For 7 films with (10-10) faces, the mean nearest-neighbour distance and surface energy below were computed with PET-OMat-S using UPET.

```
crystal        crystal structure    film  mean nearest-neighbour distance (Å)  surface energy (J/m²)
CoRe3(10-10)            P6_3/mmc   9.2 Å                                2.614                   3.18
Zr2BC(10-10)                R-3m   3.9 Å                                2.254                   2.52
Hf(10-10)                    hcp  10.9 Å                                3.088                   1.98
PdPtSi(10-10)              P-62m  11.2 Å                                2.430                   1.50
Ti3Sn(10-10)            P6_3/mmc  15.2 Å                                2.842                   1.36
Mg2Zn(10-10)               P-62m  13.9 Å                                2.840                   0.62
AcN(10-10)              wurtzite  14.7 Å                                2.460                   0.61
```

Of all entries, Hf(10-10) has the largest mean nearest-neighbour distance, at 3.088 Å, while Zr2BC(10-10) has the smallest, at 2.254 Å. Here mean nearest-neighbour distance and surface energy vary without a clear connection.